## Computed values for single layers that contain sulfur: electron affinity, minimum direct gap and ionisation energy

The following data cover 8 single layers that contain sulfur. Their electron affinity, minimum direct gap and ionisation energy were calculated with PW91, using GPAW. The structures used had previously been relaxed with PBE.

| crystal | electron affinity (eV) | minimum direct gap (eV) | ionisation energy (eV) |
|---|---|---|---|
| ZrSnS4 | 6.347 | 0.836 | 6.66 |
| Nb2InBiSe4S4 | 5.367 | 0.386 | 5.75 |
| GeBiSbS4 | 4.967 | 1.181 | 5.97 |
| PtSnS4 | 4.949 | 1.724 | 6.19 |
| VReS4 | 4.550 | 1.321 | 5.61 |
| TaReS4 | 4.510 | 1.530 | 5.62 |
| GaInS2 | 4.413 | 1.897 | 6.21 |
| Sb2S3 | 4.356 | 1.369 | 5.56 |

On the whole, a larger minimum direct gap goes with a smaller electron affinity. Compare PtSnS4 with Sb2S3: the minimum direct gap is 1.724 eV for PtSnS4 and 1.369 eV for Sb2S3, so larger for PtSnS4, whereas the electron affinity of PtSnS4, 4.949 eV, is larger than that of Sb2S3, 4.356 eV. The minimum direct gap ranges from 0.386 eV for Nb2InBiSe4S4 to 1.897 eV for GaInS2.